### Defect formation energy and density of states near the Fermi level across sulfur vacancies

For 8 sulfur vacancies, the defect formation energy and density of states near the Fermi level below were calculated with PBE+D3(BJ) in VASP.

| crystal | crystal structure | defect | defect formation energy (eV) | DOS within 0.4 eV of the Fermi level (states/eV per atom) |
|---|---|---|---|---|
| PtSeS | P3m1 | S vacancy (site 4 of 4), cell of 35 atoms | 2.1 | 0.276 |
| Pt3Se4S2 | P3m1 | S vacancy (site 2 of 2), cell of 35 atoms | 2.1 | 0.267 |
| Ta3NbSeS7 | P3m1 | S vacancy (site 6 of 7), cell of 35 atoms | 3.0 | 0.589 |
| TaWS4 | P-6m2 | S vacancy (next to 3 Ta), cell of 23 atoms | 3.1 | 0.252 |
| VMoS4 | P-3m1 | S vacancy (site 4 of 4), cell of 47 atoms | 3.3 | 0.310 |
| NbMo3S8 | P-6m2 | S vacancy (site 1 of 4), cell of 35 atoms | 3.3 | 0.235 |
| TaW3Se4S4 | P3m1 | S vacancy (site 3 of 4), cell of 35 atoms | 3.8 | 0.210 |
| TaWSe2S2 | P-6m2 | S vacancy, cell of 23 atoms | 4.0 | 0.453 |

Knowing the density of states near the Fermi level of a crystal in this table says little about its defect formation energy. Averaged over the 3 crystals that contain tungsten, the defect formation energy is 3.6 eV. The remaining crystals average 2.8 eV.